Exercise: comparing maximum atomic spin moment and band gap across crystals of two elements

For this exercise, 11 crystals of two elements were calculated with HSEsol in VASP 6.6.1, and the table gives their maximum atomic spin moment and band gap. The atomic positions and cell shapes come from an earlier relaxation with rev-vdW-DF2. The mean atomic mass is not a result of the calculations. It follows directly from the chemical formula.

```
crystal            mean atomic mass (u)  max. spin moment of an atom (μB)  band gap (eV)
MnCl2 (R-3m)                      41.95                             4.554           4.38
MnBr2 (C2/m)                      71.58                             4.534           4.29
MnI2 (CdI2 type)                 102.91                             4.519           3.01
FeSe (rock salt)                  67.41                             3.648           0.00
FeBr2 (CdI2 type)                 71.88                             3.628           0.00
FeI2 (CdI2 type)                 103.21                             3.567           0.00
CrBr3 (R-3)                       72.93                             3.114           2.82
CrS2 (CdI2 type)                  38.71                             2.832           0.00
CoCl2 (CdI2 type)                 43.28                             2.657           3.79
NiCl2 (CdI2 type)                 43.20                             1.617           3.85
NiBr2 (CdI2 type)                 72.83                             1.570           3.06
```

Comparing the band gap and the maximum atomic spin moment column, we find no clear trend between them. Of the crystals in the table, 3 contain manganese. Their mean maximum atomic spin moment is 4.536 μB, compared with 2.829 μB for all the others.